The mean nearest-neighbour distance and work function shown here were calculated for 16 films that contain lanthanum with VASP 6.6.1 at the PBEsol level.

```
crystal	crystal structure	film	mean nearest-neighbour distance (Å)	work function (eV)
LaTe2(100)	Pma2	11.3 Å	3.18	4.91
LaPd2Sb2(100)	P4/nmm	6.9 Å	2.74	4.11
La2Al6AuPt(010)	Cm	6.5 Å	2.64	4.00
LiLaSb2(100)	P4/nmm	4.3 Å	2.80	3.88
LaNi2Si2(100)	I4/mmm	8.2 Å	2.40	3.80
LaCoCuGe2(100)	I-4m2	8.3 Å	2.45	3.71
LaAl3(0001)	–	9 Å, Al at the surface	2.85	3.29
La3Ce2(0001)	–	15 Å, Ce at the surface	3.48	3.27
La2Ni2I(11-20)	P-6m2	6.1 Å	2.75	3.18
La2BiO2(101)	I4/mmm	3.9 Å	2.47	3.12
LaYSe2(110)	–	8 Å, Y at the surface	2.87	3.04
LaTe(110)	rock salt	13.6 Å	3.14	2.83
La2InNi2(100)	P4/mbm	11.3 Å	2.68	2.72
SrLa(11-20)	–	8 Å, Sr at the surface	3.55	2.66
La2CdRh2(100)	P4/mbm	7.6 Å	2.69	2.53
CsLaSi4(110)	C222_1	6.7 Å	2.69	2.32
```

No consistent trend connects the mean nearest-neighbour distances to the work functions in this set. Similar work function does not mean similar mean nearest-neighbour distance: LaAl3(0001) and La3Ce2(0001) have work functions of 3.29 eV and 3.27 eV, yet mean nearest-neighbour distances of 2.85 Å and 3.48 Å.